This table holds the density, mean nearest-neighbour distance and formation energy of 9 crystals of space group Im-3m, calculated with LDA in SIESTA 5.4.2.

| crystal | density (g/cm³) | mean nearest-neighbour distance (Å) | formation energy (eV/atom) |
|---|---|---|---|
| Fe4Co3Ni | 8.9 | 2.401 | 0.048 |
| Fe4Co3Pt | 10.8 | 2.458 | 0.063 |
| Au4Pt | 16.0 | 2.551 | 0.718 |
| YSc3Cu4 | 6.0 | 2.781 | −0.219 |
| YBi3Cl12 | 3.2 | 2.630 | −1.396 |
| Y3ScCu4 | 6.5 | 2.869 | −0.190 |
| In4Pt | 9.0 | 2.696 | −0.077 |
| Y3BiCl12 | 2.7 | 2.571 | −2.127 |
| Au5W3 | 19.6 | 2.765 | 0.690 |

Au4Pt has the highest formation energy in the table, 0.718 eV/atom, and Y3BiCl12 has the lowest formation energy, −2.127 eV/atom. As a rule in this table, a higher density goes together with a higher formation energy. One pair that does not fit is In4Pt (density 9.0 g/cm³, formation energy −0.077 eV/atom) and Fe4Co3Ni (density 8.9 g/cm³, formation energy 0.048 eV/atom). The density of In4Pt is higher, and still its formation energy is lower. Averaged over the 4 crystals that contain yttrium, the formation energy is −0.983 eV/atom. For the rest it is 0.288 eV/atom.